The following lattice parameter a and formation energy of 13 crystals of space group I4/mcm were calculated with GPAW 26.7.0 at the LDA level. The formula alone fixes the mean atomic mass, so this column is not a computed result.

```
crystal,mean atomic mass (u),a (Å),formation energy (eV/atom)
MnSi2,37,5.606,-0.33
TlS,118,7.561,-0.28
AlAu2,140,5.480,-0.29
Hf2Ge,143,6.493,-0.73
Au2Sn,171,5.451,-0.10
KAuCl4,63,7.082,-1.06
InS,73,7.543,-0.50
GaS,51,7.207,-0.56
CaTiO3,27,5.287,-3.51
PbTiO3,61,5.482,-2.61
CuAu2,152,6.184,0.04
Hf2Ga,142,6.558,-0.43
YGaO3,41,5.301,-2.98
```

Among these crystals, the highest formation energy belongs to CuAu2 and the lowest formation energy to CaTiO3. In general, the mean atomic mass is higher where the formation energy is higher. Compare MnSi2 with Hf2Ge: the formation energy is -0.33 eV/atom against -0.73 eV/atom, while the mean atomic mass is 37 u against 143 u, so the mean atomic mass of MnSi2 is lower despite its higher formation energy. Another counterexample comes from TlS, whose formation energy (-0.28 eV/atom) is higher than that of Hf2Ga (-0.43 eV/atom). Its mean atomic mass, however, is lower, at 118 u versus 142 u for Hf2Ga. Along GaS -0.56 eV/atom, InS -0.50 eV/atom, TlS -0.28 eV/atom, where only one element changes down its group, the formation energy rises at each step.